**Computed mean nearest-neighbour distance, density and density of states near the Fermi level of crystals that contain tin**

For 8 crystals that contain tin, the mean nearest-neighbour distance, density and density of states near the Fermi level were obtained from PBEsol calculations carried out in Quantum ESPRESSO, and the results are compiled below. Unlike the other quantities, the mean atomic mass is fixed by the chemical formula and requires no calculation.

```
crystal	mean nearest-neighbour distance (Å)	mean atomic mass (u)	density (g/cm³)	DOS within 0.2 eV of the Fermi level (states/eV per atom)
TiSiSnC (Pmn2_1)	2.18	51.67	5.655	0.6
ZnSnTeC (R3m)	2.31	80.93	6.276	0.3
Ti2SnC (P6_3/mmc)	2.32	56.61	6.465	0.4
SnPb (Pmma)	2.88	162.95	7.142	0.2
GeSn5 (F222)	2.93	111.03	7.227	0.4
Ni3Cu3Sn2 (Amm2)	2.54	75.52	9.617	0.5
Cu2AgAuSn2 (I4mm)	2.67	111.56	10.445	0.3
AgAu2Sn (Pmm2)	2.90	155.13	14.088	0.3
```

Among the crystals listed, AgAu2Sn exhibits the highest density, at 14.088 g/cm³, while TiSiSnC exhibits the lowest, at 5.655 g/cm³. Crystals with a higher density tend to show a larger mean nearest-neighbour distance as well. This tendency is not followed by Ni3Cu3Sn2 and SnPb. Although the density of Ni3Cu3Sn2 is higher (9.617 g/cm³ against 7.142 g/cm³), its mean nearest-neighbour distance of 2.54 Å is smaller than the 2.88 Å of SnPb. A mean density of 6.132 g/cm³ is found for the 3 crystals that contain carbon, and of 9.704 g/cm³ for the others.